**Table of volume per atom, density of states near the Fermi level and lattice parameter c for crystals of the NiAs type**

The following 14 crystals of the NiAs type are shown with volume per atom, density of states near the Fermi level and lattice parameter c. The calculations used rev-vdW-DF2 and were run in CP2K. Unlike the other values, the mean atomic mass follows directly from the formula.

```
crystal  volume per atom (Å³)  mean atomic mass (u)  DOS within 0.2 eV of the Fermi level (states/eV per atom)  c (Å)
HfP                    18.256                   105                                                       0.52   6.39
PdPb                   23.327                   157                                                       0.54   5.61
AuSn                   24.102                   158                                                       0.34   5.63
HfC                    12.951                    95                                                       0.22   5.71
AlRh                   14.203                    65                                                       0.71   7.85
HfN                    11.902                    96                                                       0.33   5.61
IrPb                   22.230                   200                                                       0.89   5.57
AlAg                   17.064                    67                                                       0.30   8.96
PtSn                   21.320                   157                                                       0.40   5.52
GaSe                   21.585                    74                                                       0.30   6.79
PtBi                   24.018                   202                                                       0.49   5.56
PtPb                   23.548                   201                                                       0.52   5.56
ZnSe                   19.545                    72                                                       0.18   6.21
InSn                   30.674                   117                                                       0.52   6.49
```

- Crystals with a higher mean atomic mass mostly have a larger volume per atom too.
- This does not hold for IrPb and InSn. IrPb has the higher mean atomic mass of the two, 200 u against 117 u. Its volume per atom of 22.230 Å³ is smaller than the 30.674 Å³ of InSn.
- The volume per atom ranges from 11.902 Å³ for HfN to 30.674 Å³ for InSn.